For 9 point defects in crystals that contain arsenic, this entry gives change in volume per atom and distance to the site's neighbours as obtained from PET-OMAD-S calculations in UPET.

| crystal | crystal structure | defect | change in volume (%) | mean distance to neighbours (Å) |
|---|---|---|---|---|
| LaAs | rock salt | 12.5% Sn | 2.3 | 3.1751 |
| Ga2In3Sb4As | R3m | 16.7% Pb | 1.7 | 2.9704 |
| GaIn4As3P2 | R3m | 25% Te | 4.2 | 2.8969 |
| MgSnAs2 | R3m | Ge-doped, cell of 28 atoms | 0.4 | 2.5946 |
| ZnSnAs2 | I-42d | 25% S | -1.3 | 2.5056 |
| BaRh2As2 | I4/mmm | 25% Pt | 0.7 | 2.4992 |
| Al4In4Sb3As5 | Cm | 25% Si | -0.7 | 2.4766 |
| Ga3Sb2As | P3m1 | 12.5% Ge | -1.8 | 2.4312 |
| GaInAsN | R3m | 25% C | -1.6 | 2.0959 |

The distance to the site's neighbours and the change in volume per atom mostly rise together in this table. Compared with GaIn4As3P2 with 25% Te, LaAs with 12.5% Sn has a larger distance to the site's neighbours, 3.1751 Å against 2.8969 Å. Even so, its change in volume per atom of 2.3 % is smaller than that of GaIn4As3P2 with 25% Te, 4.2 %. Between Ga3Sb2As with 12.5% Ge, at -1.8 %, and GaIn4As3P2 with 25% Te, at 4.2 %, lie all other changes in volume per atom of the table.